Comparing densities in crystals that contain silver

Using the unnamed code with r2SCAN, the densities were calculated for 9 crystals that contain silver. The table below shows what came out. The mean atomic mass is given for reference. It follows from the formula and is not something the calculations produce.

```
crystal             mean atomic mass (u)  density (g/cm³)
GaAgSe2 (P-4m2)                    83.88             5.61
Ga2Ag9Sn (P-3m1)                  102.42             9.66
TaAgO3 (R-3c)                      67.36             9.23
ScAgGe (P-62m)                     75.15             6.79
Ag2SO3 (P2_1/c)                    49.30             5.59
Sc2Ag2TeSe3 (Fmm2)                 83.77             4.79
GaAg (WC type)                     88.80             8.68
AgAu5Sn6 (P-3m1)                  150.41            10.86
Ag2Au (C2/c)                      137.57            13.16
```

In this table, a higher mean atomic mass mostly comes with a higher density. We should read this as a tendency, since not every pair of crystals follows it. We can see an exception when we compare GaAgSe2 with TaAgO3. GaAgSe2 has the higher mean atomic mass (83.88 u against 67.36 u), and yet its density of 5.61 g/cm³ is lower than the 9.23 g/cm³ of TaAgO3.

Density is the mean atomic mass divided by the volume per atom. For GaAgSe2 the volume per atom is 24.83 Å³, while for TaAgO3 it is 12.12 Å³. This difference in volume explains why GaAgSe2 is less dense than TaAgO3, even with its heavier atoms. Of all the crystals in the table, Ag2Au has the highest density, at 13.16 g/cm³, and Sc2Ag2TeSe3 has the lowest density, at 4.79 g/cm³.